The table below gives the formation energy and density of 13 crystals that contain oxygen, as calculated with PBEsol+D3 in SIESTA 5.4.2. Unlike the other columns, the mean atomic mass requires no calculation, being fixed by the formula.

```
crystal            mean atomic mass (u)  formation energy (eV/atom)  density (g/cm³)
Mg3Zn3Se5O (R32)                   56.7                       -0.89              4.4
NaAg3C2O6 (P-3m1)                  38.9                       -0.97              5.1
KNO2 (Imm2)                        21.3                       -1.20              2.0
ZnCdO2 (P3m1)                      52.4                       -1.28              6.3
MgCd7O8 (R3m)                      58.7                       -1.35              6.3
Na3AgC2O6 (P-6m2)                  24.7                       -1.57              3.4
K2Li2I2O (I4/mmm)                  51.7                       -1.64              3.1
Ca3SiO (Imma)                      32.9                       -1.70              2.7
CsLiSO4 (P6_3)                     33.7                       -2.04              3.5
Mg3H4O5 (P-3m1)                    13.1                       -2.14              2.7
MgZnO2 (Cm)                        30.4                       -2.16              4.3
Al2O3 (R3m)                        20.4                       -3.06              3.7
Lu2SO2 (Ima2)                      82.8                       -3.17              8.6
```

At the upper end of the range in density stands Lu2SO2, with 8.6 g/cm³. At the lower end stands KNO2, with 2.0 g/cm³. Taken as a whole, the table shows a higher mean atomic mass for crystals whose density is higher. Compare MgZnO2 and K2Li2I2O: the density is higher for MgZnO2 (4.3 g/cm³ against 3.1 g/cm³), whereas the mean atomic mass of MgZnO2 is lower (30.4 u against 51.7 u). This does not follow the tendency. The volume per atom of K2Li2I2O is 27.338 Å³, while that of MgZnO2 is 11.790 Å³. This difference accounts for the lower density of K2Li2I2O, even though its atoms are heavier. Al2O3 and Ca3SiO also run counter to the general trend: with 3.7 g/cm³ against 2.7 g/cm³, Al2O3 has the higher density, while its mean atomic mass (20.4 u) is lower than that of Ca3SiO (32.9 u). Despite having heavier atoms, Ca3SiO has the lower density. Its volume per atom is 19.934 Å³, against 9.052 Å³ for Al2O3, and this accounts for the difference.